Numerical experiment: minimum direct gaps of crystals of space group I4/mmm that contain fluorine

The following table gives the minimum direct gaps of 7 crystals of space group I4/mmm that contain fluorine. The values are results of PBE0@PBE calculations carried out in GPAW. Before these calculations, all structures were relaxed with PBEsol. Only the mean atomic mass is not a computed value. It is given by the formula of each crystal.

```
crystal	minimum direct gap (eV)	mean atomic mass (u)
K2HgCl2F2	5.7	55.4
K2HgF4	6.2	50.7
Rb2HgF4	6.2	63.9
Cs2HgF4	6.2	77.5
K2ZnCl2F2	6.9	36.1
SrCaGa2H2F8	7.2	30.1
K2MgCl2F2	7.6	30.2
```

Sorting the table by minimum direct gap shows the mean atomic mass decreasing for the most part. A departure from this is found for Cs2HgF4 and K2HgCl2F2. Although the minimum direct gap of Cs2HgF4 is larger (6.2 eV versus 5.7 eV), its mean atomic mass is higher (77.5 u versus 55.4 u). Dividing the table by whether the crystals contain mercury gives a mean minimum direct gap of 6.1 eV for the 4 that do and 7.2 eV for those that do not.